## Calculated mean nearest-neighbour distance and surface energy for films that contain arsenic

Here we report the mean nearest-neighbour distance and surface energy for 12 films that contain arsenic, all calculated with PET-OMAD-S using UPET 0.3.1.

\begin{tabular}{lrrrr}
\hline
crystal & crystal structure & film & mean nearest-neighbour distance (Å) & surface energy (J/m²) \\
\hline
ZnGeAsP(11-20) & R3m & 5.9 Å & 2.313 & 0.731 \\
TiSnAs2Te2(100) & Imm2 & 3.6 Å & 2.593 & 0.519 \\
Al2SbAs(11-20) & R3m & 12.6 Å & 2.502 & 0.608 \\
Ta2AsP(010) & Imm2 & 5.1 Å & 2.502 & 2.726 \\
InAs(110) & zinc blende & 8.8 Å & 2.624 & 0.519 \\
WAs(10-10) & wurtzite & 10.5 Å & 2.500 & 0.120 \\
AlB3As2P2(11-20) & R3m & 5.1 Å & 1.998 & 1.218 \\
AlGa2As2P(010) & Imm2 & 17.8 Å & 2.386 & 0.641 \\
Ga2SbAs(11-20) & R3m & 6.4 Å & 2.495 & 0.544 \\
BiAs(100) & C2/m & 3.6 Å & 2.708 & 0.236 \\
In3SbAs2(100) & Imm2 & 6.7 Å & 2.663 & 0.492 \\
AlB2AsP2(11-20) & P3m1 & 3.5 Å & 1.961 & 0.854 \\
\hline
\end{tabular}

As a rule, though not without exceptions, the mean nearest-neighbour distance is smaller where the surface energy is higher. The tendency does not hold for Ta2AsP(010) and AlGa2As2P(010). Although Ta2AsP(010) has a higher surface energy (2.726 J/m², against 0.641 J/m² for AlGa2As2P(010)), its mean nearest-neighbour distance of 2.502 Å is larger than the 2.386 Å of AlGa2As2P(010). A further exception involves InAs(110) and WAs(10-10). InAs(110) has the higher surface energy (0.519 J/m² against 0.120 J/m²), but its mean nearest-neighbour distance is larger (2.624 Å against 2.500 Å). AlB2AsP2(11-20) shows the smallest mean nearest-neighbour distance (1.961 Å), while BiAs(100) shows the largest (2.708 Å).